# Calculated minimum direct gaps for crystals that contain tin

We ran r2SCAN calculations in the unnamed plane-wave code on 10 crystals that contain tin, and the table shows the resulting minimum direct gaps. These calculations start from structures that had already been relaxed with PBE. Note on the columns: the mean atomic mass follows from the formula alone and does not depend on the calculations.

| crystal | structure | minimum direct gap (eV) | mean atomic mass (u) |
|---|---|---|---|
| Si3SnO8 | Pmm2 | 3.87 | 27.6 |
| Mg2GeSnO6 | R3 | 3.77 | 33.6 |
| Si2SnC3 | Cm | 1.63 | 35.2 |
| HfSiGeSnO8 | Cm | 3.36 | 43.8 |
| Ge3Sn3N8 | R3 | 0.82 | 49.0 |
| Cd2GeSnO6 | R3 | 1.79 | 51.2 |
| HfZn2SnO6 | R3 | 3.12 | 52.4 |
| HfSnO4 | R-3m | 3.27 | 60.2 |
| Sn4PbTe4Se | I4mm | 0.31 | 127.1 |
| GeSnBi2Sb2Te8 | P2 | 0.25 | 133.8 |

Crystals with a higher mean atomic mass mostly have a smaller minimum direct gap, although the trend is not strict. HfSnO4 and Si2SnC3 break the pattern: HfSnO4 has the higher mean atomic mass of the two (60.2 u versus 35.2 u), and still its minimum direct gap (3.27 eV) is larger than that of Si2SnC3 (1.63 eV). A further exception is found in HfZn2SnO6 and Ge3Sn3N8, where HfZn2SnO6 has the higher mean atomic mass of the two (52.4 u versus 49.0 u) while its minimum direct gap (3.12 eV) is larger than that of Ge3Sn3N8 (0.82 eV). Averaged over the 6 crystals that contain oxygen, the minimum direct gap is 3.20 eV, compared with 0.75 eV for the rest. The largest minimum direct gap in the table belongs to Si3SnO8 (3.87 eV), and the smallest to GeSnBi2Sb2Te8 (0.25 eV).